20 crystals of three elements listed. Their band gap, mean nearest-neighbour distance and formation energy were calculated with r2SCAN, run in the unnamed plane-wave code. Mean atomic mass here is a formula value, not an output of the runs.

| crystal | structure | band gap (eV) | mean nearest-neighbour distance (Å) | mean atomic mass (u) | formation energy (eV/atom) |
|---|---|---|---|---|---|
| Ge3Sn4C | P-43m | 0.0 | 2.4256 | 88 | 0.35 |
| In2SbN | P-4m2 | 0.0 | 2.3897 | 91 | 0.19 |
| Al2CdAg5 | Pmm2 | 0.0 | 2.8267 | 88 | -0.03 |
| Cu6PdPt | Fm-3m | 0.0 | 2.6008 | 85 | -0.14 |
| CuAsS | Pnma | 0.0 | 2.2709 | 57 | -0.26 |
| Pt2WMo | Pmm2 | 0.0 | 2.7335 | 167 | -0.30 |
| TaWSe8 | P422 | 0.0 | 2.6050 | 100 | -0.37 |
| ZnCdPt2 | P4/mmm | 0.0 | 2.6963 | 142 | -0.52 |
| Zr2HfC | P6_3/mmc | 0.0 | 2.5434 | 93 | -0.53 |
| ScIn3N4 | P3m1 | 0.9 | 2.1369 | 56 | -0.55 |
| Zn5Te4Se | R3m | 1.2 | 2.5862 | 92 | -0.60 |
| LiSbSe2 | Cmme | 0.0 | 2.8067 | 72 | -0.69 |
| LiBS2 | I-42d | 2.8 | 2.0586 | 20 | -0.94 |
| Ti3AsO2 | P-3m1 | 0.0 | 2.2237 | 42 | -1.85 |
| AlCo2O4 | spinel | 0.0 | 1.8562 | 30 | -1.91 |
| La3TeS2 | I4/mmm | 0.0 | 2.9512 | 101 | -2.16 |
| CsAsF6 | R-3 | 6.8 | 1.9146 | 40 | -2.67 |
| LiNbO3 | C2/m | 4.1 | 1.9684 | 30 | -2.74 |
| ScTaO4 | Pmn2_1 | 4.7 | 1.9089 | 48 | -3.34 |
| ZrHfO4 | I4_1/a | 4.9 | 2.0609 | 56 | -3.74 |

For mean nearest-neighbour distance, La3TeS2 is at the top with 2.9512 Å and AlCo2O4 at the bottom with 1.8562 Å. Mean atomic mass and mean nearest-neighbour distance tend to rise together here. There are exceptions. One case that does not fit: Zr2HfC against LiSbSe2. The mean atomic mass of Zr2HfC is higher (93 u against 72 u). Its mean nearest-neighbour distance is smaller (2.5434 Å against 2.8067 Å). TaWSe8 also goes against the trend when compared with Al2CdAg5. Its mean atomic mass is higher (100 u vs. 88 u). Yet its mean nearest-neighbour distance is smaller (2.6050 Å vs. 2.8267 Å).